Below are the distance to the site's neighbours, maximum gap near the Fermi level and change in volume per atom of 11 tin-doped crystals. All values were calculated with r2SCAN using the unnamed plane-wave code.

| crystal | crystal structure | defect | mean distance to neighbours (Å) | max. gap near the Fermi level (eV) | change in volume (%) |
|---|---|---|---|---|---|
| Sr3As2O8 | R-3m | Sn-doped, cell of 26 atoms | 1.93 | 3.61 | 3.03 |
| ZnO | wurtzite | Sn-doped, cell of 36 atoms | 2.18 | 1.08 | 2.67 |
| GaIn3SbP3 | R3m | Sn-doped, cell of 32 atoms | 2.66 | 0.24 | 2.04 |
| GeO2 | P4_2/mnm | Sn-doped, cell of 48 atoms | 2.01 | 2.40 | 1.83 |
| AlCuSe2 | I-42d | Sn-doped, cell of 32 atoms | 2.59 | 0.48 | 1.68 |
| Al2GaIn3Sb6 | P-4m2 | Sn-doped, cell of 24 atoms | 2.88 | 0.30 | 1.30 |
| Zn3Al2Se6 | R3 | Sn-doped, cell of 44 atoms | 2.71 | 0.84 | 1.25 |
| La2Ti2O7 | Fd-3m | Sn-doped, cell of 44 atoms | 2.07 | 3.41 | 1.10 |
| Sc2Se3 | R-3 | Sn-doped, cell of 40 atoms | 2.81 | 0.60 | 0.74 |
| Al2Ga2InSb5 | R3m | Sn-doped, cell of 40 atoms | 2.64 | 0.46 | −0.01 |
| Sc3InN4 | C2/m | Sn-doped, cell of 32 atoms | 2.24 | 1.21 | −0.45 |

Crystals with a larger distance to the site's neighbours mostly have a smaller maximum gap near the Fermi level. Against the tendency, Sn-doped Zn3Al2Se6 has a larger distance to the site's neighbours than Sn-doped AlCuSe2 (2.71 Å against 2.59 Å) and still a maximum gap near the Fermi level that is larger, 0.84 eV against 0.48 eV. Another such case involves Sn-doped Sc2Se3 and Sn-doped GaIn3SbP3. Although the distance to the site's neighbours of Sn-doped Sc2Se3 (2.81 Å) is larger than that of Sn-doped GaIn3SbP3 (2.66 Å), the maximum gap near the Fermi level of Sn-doped Sc2Se3 is larger, at 0.60 eV compared with 0.24 eV. The 4 crystals that contain oxygen have a mean maximum gap near the Fermi level of 2.62 eV, the others one of 0.59 eV. Of all entries, Sn-doped Sr3As2O8 has the largest maximum gap near the Fermi level, at 3.61 eV, and Sn-doped GaIn3SbP3 the smallest, at 0.24 eV.